So far I have finished 10 sheets that contain zirconium. The table shows their effective hole mass and mean nearest-neighbour distance, all calculated with PBE in GPAW 26.7.0.

| crystal | hole mass (mₑ) | mean nearest-neighbour distance (Å) |
|---|---|---|
| ZrTiPtS6 | 0.43 | 2.4473 |
| ZrPtSe2S2 | 0.33 | 2.4920 |
| ZrHf2TiS8 | 0.23 | 2.5095 |
| ZrHf3S8 | 0.26 | 2.5574 |
| Zr3HfS8 | 0.26 | 2.5619 |
| ZrSnS4 | 0.34 | 2.5692 |
| Zr2Se3S | 0.19 | 2.6311 |
| Zr3Se5S | 0.19 | 2.6402 |
| ZrHf3Se8 | 0.18 | 2.6879 |
| ZrSe2 | 0.18 | 2.7010 |

On the whole, a smaller effective hole mass is mostly found in the crystals whose mean nearest-neighbour distance is larger. The trend fails for ZrSnS4 and ZrHf2TiS8. ZrSnS4 leads in mean nearest-neighbour distance, 2.5692 Å to 2.5095 Å, and yet its effective hole mass of 0.34 mₑ is larger than the 0.23 mₑ of ZrHf2TiS8.